# Computed Poisson's ratio, elastic constant C11 and lattice parameter a for a set of crystals of the Cu3Au type that contain palladium

Using SevenNet 0.13.0, we computed the Poisson's ratio, elastic constant C11 and lattice parameter a of 13 crystals of the Cu3Au type that contain palladium at the SevenNet-l3i5 level. The results are listed in the table. The mean atomic mass is included for reference and is fixed by the formula, independent of the calculations.

<table>
<tr><th>crystal</th><th>mean atomic mass (u)</th><th>Poisson's ratio</th><th>C11 (GPa)</th><th>a (Å)</th></tr>
<tr><td>FePd3</td><td>93.8</td><td>0.3327</td><td>255</td><td>3.898</td></tr>
<tr><td>VPd3</td><td>92.6</td><td>0.3351</td><td>234</td><td>3.906</td></tr>
<tr><td>CoPd3</td><td>94.5</td><td>0.3390</td><td>238</td><td>3.873</td></tr>
<tr><td>ScPd3</td><td>91.1</td><td>0.3394</td><td>188</td><td>4.015</td></tr>
<tr><td>TiPd3</td><td>91.8</td><td>0.3457</td><td>232</td><td>3.929</td></tr>
<tr><td>Cu3Pd</td><td>74.3</td><td>0.3475</td><td>187</td><td>3.716</td></tr>
<tr><td>Pd3Rh</td><td>105.5</td><td>0.3479</td><td>221</td><td>3.928</td></tr>
<tr><td>Ni3Pd</td><td>70.6</td><td>0.3482</td><td>238</td><td>3.648</td></tr>
<tr><td>Pd3Ir</td><td>127.9</td><td>0.3609</td><td>263</td><td>3.932</td></tr>
<tr><td>Pd3Pt</td><td>128.6</td><td>0.3631</td><td>230</td><td>3.955</td></tr>
<tr><td>Pd3Ru</td><td>105.1</td><td>0.3649</td><td>247</td><td>3.915</td></tr>
<tr><td>Mn3Pd</td><td>67.8</td><td>0.4000</td><td>362</td><td>3.624</td></tr>
<tr><td>Fe3Pd</td><td>68.5</td><td>0.4178</td><td>151</td><td>3.736</td></tr>
</table>

Within this set, the Poisson's ratio and the lattice parameter a show no clear relation to each other. Of all entries, the Poisson's ratio is highest for Fe3Pd, at 0.4178, and lowest for FePd3, at 0.3327.